Table of mean nearest-neighbour distance, shear modulus and minimum direct gap for crystals that contain zinc

The table lists the mean nearest-neighbour distance, shear modulus and minimum direct gap of 6 crystals that contain zinc, calculated with PBE+D3 in VASP 6.6.1.

```
crystal    structure  mean nearest-neighbour distance (Å)  shear modulus (GPa)  minimum direct gap (eV)
ZnSiN2          R-3m                               1.9892                122.2                    2.827
ZnGeN2          R-3m                               2.0876                 92.3                    1.024
ZnS         wurtzite                               2.3306                 34.1                    2.232
Zn2TeS         P-4m2                               2.4414                 26.9                    0.963
ZnSe     zinc blende                               2.4515                 28.1                    1.303
ZnTe        wurtzite                               2.6435                 22.7                    1.265
```

In the table, ZnTe has the lowest shear modulus, 22.7 GPa, and ZnSiN2 the highest, 122.2 GPa. Where the mean nearest-neighbour distance is larger, the shear modulus is usually lower. ZnSe and Zn2TeS do not follow this: ZnSe has the larger mean nearest-neighbour distance (2.4515 Å against 2.4414 Å), but its shear modulus is higher (28.1 GPa against 26.9 GPa).